Computed band gaps of crystals that contain bromine

For 11 crystals that contain bromine we calculated the band gaps with PBEsol in FLEUR, and the table collects the results. We took the structures as relaxed with r2SCAN and did not relax them again. We didn't compute the mean atomic mass. It is set by the formula of each crystal.

```
crystal	mean atomic mass (u)	band gap (eV)
CsPbI2Br (Pmmm)	134.76	2.2
RbPbI2Br (Pmmm)	125.27	2.1
CaBr2 (rutile)	66.63	4.4
BiBr3 (P6_3/m)	112.17	2.6
RbCdBr3 (cubic perovskite)	87.52	0.7
Cu2SbBr (R-3m)	82.19	0.0
RbCdBr3 (P6_3mc)	87.52	2.7
Cs2SnPbBr2Cl4 (I4/mmm)	89.33	1.0
LaBr3 (P6_3/m)	94.66	3.0
Cs4SnPb3Br12 (Im-3m)	111.54	1.2
Ag3SBr (Fmm2)	87.11	0.4
```

The band gap spans from 0.0 eV for Cu2SbBr up to 4.4 eV for CaBr2. If you look for a relation between the band gap and the mean atomic mass here, you won't find a clear one. As a rule, band gaps from PBEsol are smaller than measured ones.